The table lists the Young's modulus, bulk modulus and density of 8 crystals that contain caesium. All values were calculated with PET-MAD-S 1.6 in UPET 0.3.1.

| crystal | structure | Young's modulus (GPa) | bulk modulus (GPa) | density (g/cm³) |
|---|---|---|---|---|
| CsBr | P6_3/mmc | 7.96 | 8.45 | 2.93 |
| CsBr | rock salt | 13.96 | 10.50 | 3.61 |
| Cs4Pb4I9Br3 | Pm | 16.01 | 13.45 | 5.14 |
| Cs4Sn3PbI12 | I4/m | 19.26 | 15.70 | 4.54 |
| Cs2ClF | R-3m | 22.90 | 18.52 | 3.92 |
| CsPbCl2F | Cmmm | 29.92 | 23.10 | 4.58 |
| Cs2SnPbCl6 | Fm-3m | 25.42 | 24.13 | 3.76 |
| Cs2CdHgF6 | Fm-3m | 54.80 | 59.03 | 6.19 |

The bulk modulus ranges from 8.45 GPa for CsBr (P6_3/mmc) to 59.03 GPa for Cs2CdHgF6. In most pairs of crystals, the one with the higher bulk modulus also has the higher Young's modulus.

Cs2SnPbCl6 and CsPbCl2F break the tendency. With 24.13 GPa, the bulk modulus of Cs2SnPbCl6 is higher than the 23.10 GPa of CsPbCl2F. Its Young's modulus, 25.42 GPa, is lower than the 29.92 GPa of CsPbCl2F. The mean bulk modulus is 33.55 GPa for the 3 crystals that contain fluorine. It is 14.45 GPa for the remaining ones.